The table gives birefringence, elastic constant C33 and longitudinal speed of sound for 10 crystals that contain hafnium, calculated with PBEsol in VASP 6.6.1.

| crystal | birefringence, extraordinary less ordinary index | C33 (GPa) | longitudinal speed of sound (km/s) |
|---|---|---|---|
| HfSiO4 (I4_1/amd) | 0.058 | 491.81 | 7.394 |
| KLaHf2O6 (P4/mmm) | -0.037 | 380.66 | 6.332 |
| ZrHfO4 (R-3m) | 0.002 | 357.81 | 6.959 |
| Hf2SiGeO8 (I-4) | -0.040 | 356.30 | 6.850 |
| Mg2HfSnO6 (R3) | -0.018 | 267.55 | 6.711 |
| HfZnO3 (R3c) | -0.027 | 258.85 | 5.891 |
| HfZnGa2N4 (I-42m) | 0.057 | 253.88 | 5.938 |
| ZrHfSn2O8 (P-4m2) | 0.010 | 222.11 | 6.055 |
| Hf2ZnCdO6 (R3) | -0.111 | 191.67 | 5.039 |
| La2HfPbO6 (R-3) | -0.128 | 121.11 | 4.468 |

A higher elastic constant C33 tends to go with a higher longitudinal speed of sound, though not in every case. One exception: KLaHf2O6 has a higher elastic constant C33 than Hf2SiGeO8, 380.66 GPa against 356.30 GPa, but a lower longitudinal speed of sound, 6.332 km/s against 6.850 km/s. Mean longitudinal speed of sound: 5.623 km/s for the 3 crystals that contain zinc, 6.396 km/s for the rest.